# Values of maximum shift of a host atom and defect formation energy across nitrogen interstitials in crystals that contain carbon

Calculations with PET-OMAD-S in UPET give the maximum shift of a host atom and defect formation energy of 8 nitrogen interstitials in crystals that contain carbon, collected in the table.

| crystal | crystal structure | defect | max. shift of a host atom (Å) | defect formation energy (eV) |
|---|---|---|---|---|
| HfTiCN | R3m | N interstitial, cell of 29 atoms | 0.2 | 2.654 |
| Ta6CN2 | P312 | N interstitial, cell of 28 atoms | 0.1 | -1.289 |
| W2C | Pbcn | N interstitial, cell of 25 atoms | 0.1 | 0.740 |
| WC | WC type | N interstitial, −1.5% biaxial strain in the (0001) plane, cell of 37 atoms | 0.6 | 4.411 |
| ZnAl3C3 | R3m | N interstitial, cell of 29 atoms | 0.5 | -0.469 |
| TaNbC2 | R-3m | N interstitial, cell of 29 atoms | 0.3 | 3.594 |
| Nb2CN | P-3m1 | N interstitial, cell of 37 atoms | 0.6 | 3.672 |
| Ti4AlGaC2 | P-6m2 | N interstitial, cell of 33 atoms | 0.2 | -1.383 |

A larger maximum shift of a host atom mostly goes with a higher defect formation energy. The trend does not hold for the N interstitial in ZnAl3C3 and the N interstitial in HfTiCN. Although the maximum shift of a host atom of the N interstitial in ZnAl3C3 is larger (0.5 Å versus 0.2 Å), its defect formation energy, -0.469 eV, is lower than that of the N interstitial in HfTiCN, 2.654 eV. Defect energies are referenced to the pure elements as reservoirs for exchanged atoms, and all defects are neutral.